## Comparison of density and mean nearest-neighbour distance across crystals that contain calcium

The values of density and mean nearest-neighbour distance shown here for 10 crystals that contain calcium come from MACE-MPA-0 calculations carried out in MACE 0.3.16. No calculation is needed for the mean atomic mass, which is fixed by the chemical formula.

```
crystal      structure  density (g/cm³)  mean atomic mass (u)  mean nearest-neighbour distance (Å)
CaCu2GeTe4       I-42m            5.014                  93.8                                 2.69
CaRh2P2         I4/mmm            6.437                  61.6                                 2.48
CaCu3Pt4O12       Im-3            9.050                  60.2                                 2.00
CaSe          P6_3/mmc            3.063                  59.5                                 2.90
Ca3BiPO7          I4mm            4.507                  39.3                                 1.99
Ca3HfCrO7         I4mm            4.896                  38.6                                 2.06
Ca2MgWO6         Fm-3m            5.178                  38.4                                 2.11
CaRhO3            Cmcm            5.511                  38.2                                 2.09
Ca2Mn3O8          C2/m            3.945                  28.7                                 1.97
CaLi2GeO4        I-42m            3.463                  23.8                                 1.91
```

The mean atomic mass and the mean nearest-neighbour distance go roughly together in this table, in that a higher mean atomic mass usually comes with a larger mean nearest-neighbour distance. This does not hold for CaCu3Pt4O12 and Ca2MgWO6. The mean atomic mass of CaCu3Pt4O12 is higher (60.2 u against 38.4 u), but its mean nearest-neighbour distance of 2.00 Å is smaller than the 2.11 Å of Ca2MgWO6. CaCu3Pt4O12 and CaSe have almost the same mean atomic mass (60.2 u and 59.5 u), but their mean nearest-neighbour distance differs clearly: 2.00 Å against 2.90 Å. CaSe has the largest mean nearest-neighbour distance in the table, at 2.90 Å, while CaLi2GeO4 has the smallest mean nearest-neighbour distance, at 1.91 Å.